**Point defects in crystals that contain titanium compared by distance to the site's neighbours and maximum gap near the Fermi level**

Using VASP 6.6.1 with PBEsol, distance to the site's neighbours and maximum gap near the Fermi level were calculated for 14 point defects in crystals that contain titanium. The table gives the results.

```
crystal    crystal structure                      defect  mean distance to neighbours (Å)  max. gap near the Fermi level (eV)
Li4ZrTiO6                 C2                    8.33% Mg                            2.107                                3.16
HfTiO4                I4_1md  Nb-doped, cell of 36 atoms                            1.995                                2.44
HfTiPb2O6                R3m                    12.5% Ag                            2.502                                2.18
ZrTiPb2O6               I4mm  Sc-doped, cell of 40 atoms                            2.114                                2.17
SrTiO3      cubic perovskite                      25% Gd                            2.135                                2.17
Zr2HfTiO8               C222                     12.5% N                            2.115                                1.76
HfTi3O8                 Cmmm                     6.25% N                            2.021                                1.57
TiSi4C5                  R3m  Sb-doped, cell of 40 atoms                            2.075                                1.46
TiO2                    Pnma                     12.5% N                            1.867                                1.32
BaSrTi2O6                 Pm                     12.5% V                            1.935                                1.26
Ti2Si3C5                 R3m                    16.7% In                            2.201                                1.09
BaTiO3                   R3m  Fe-doped, cell of 35 atoms                            1.932                                0.94
TiMnO3                   R3c  Ni-doped, cell of 40 atoms                            2.068                                0.39
TiGe3O8                 C2/m                    16.7% Bi                            2.136                                0.36
```

Between TiO2 with 12.5% N (1.867 Å) and HfTiPb2O6 with 12.5% Ag (2.502 Å) lies the whole spread of distance to the site's neighbours in this table. For these entries, maximum gap near the Fermi level and distance to the site's neighbours appear unrelated.